For 8 crystals of space group C2/m, I computed the density, minimum optical phonon frequency and maximum zone-centre phonon frequency without LO shift with the unnamed plane-wave code at the PBEsol level, and the results are collected in the following table.

| crystal | density (g/cm³) | min. optical phonon at Γ (cm⁻¹) | max. phonon at Γ, no LO shift (cm⁻¹) |
|---|---|---|---|
| SnSiO4 | 3.0 | -80.22 | 1141 |
| ZrSiO4 | 4.2 | -95.82 | 1032 |
| Al3InN4 | 5.5 | 181.35 | 711 |
| LiCu7O4 | 5.7 | 35.30 | 749 |
| ThTi2O6 | 6.2 | 107.93 | 751 |
| InSn | 7.4 | 27.80 | 116 |
| ThHf2O6 | 8.8 | 98.06 | 719 |
| Cu2AuSn3 | 9.6 | 33.16 | 229 |

Among these crystals, the density reaches its maximum of 9.6 g/cm³ for Cu2AuSn3 and its minimum of 3.0 g/cm³ for SnSiO4. Where one crystal has a higher density than another, its maximum zone-centre phonon frequency without LO shift is in most cases lower. Compared with Al3InN4, ThTi2O6 has a higher density, 6.2 g/cm³ against 5.5 g/cm³. Its maximum zone-centre phonon frequency without LO shift, however, is higher: 751 cm⁻¹ for ThTi2O6 and 711 cm⁻¹ for Al3InN4. Crystals that contain oxygen, of which there are 5, average 5.6 g/cm³ in density, while the others average 7.5 g/cm³. As is customary, imaginary phonon frequencies appear in this table with a negative sign. A structure that has one is not stable in its present form.